**Reading a table of minimum direct gap and effective hole mass for crystals of four elements**

Here we look at 13 crystals of four elements. For each one, the minimum direct gap and effective hole mass were computed with PBE, using VASP, and the results are collected in the table. Before these calculations, the crystal structures had been relaxed with a different method, PBEsol.

| crystal | structure | minimum direct gap (eV) | hole mass (mₑ) |
|---|---|---|---|
| MgZnGa4O8 | F-43m | 3.029 | 2.5 |
| HfSi2GeO8 | I-4m2 | 1.637 | 2.1 |
| MgTiTa2O8 | P2 | 2.849 | 2.0 |
| SiGeSn2O8 | Pmmm | 1.173 | 1.7 |
| MgZnAl4O8 | F-43m | 4.468 | 1.1 |
| ZnCdSiO4 | Imma | 1.705 | 1.0 |
| Li2CdSiSe4 | I-4 | 2.555 | 0.9 |
| AlGaIn2S6 | R3 | 1.215 | 0.7 |
| MgZn2CdO4 | Amm2 | 0.763 | 0.5 |
| TaAlPb2O6 | P4/mmm | 1.512 | 0.5 |
| MgZnCdTe3 | P6_3mc | 1.049 | 0.3 |
| Zn4TeSe2S | Pm | 0.836 | 0.2 |
| MgCd4Te2Se3 | R3m | 0.409 | 0.2 |

There is a tendency here, though not a strict law. A larger effective hole mass generally goes with a larger minimum direct gap. HfSi2GeO8 and MgZnAl4O8 run against this tendency. HfSi2GeO8 has the larger effective hole mass of the two (2.1 mₑ and 1.1 mₑ), while its minimum direct gap is smaller (1.637 eV and 4.468 eV). Splitting the table helps here. Crystals that contain tellurium, 3 in all, average 0.2 mₑ in effective hole mass, and the rest average 1.3 mₑ.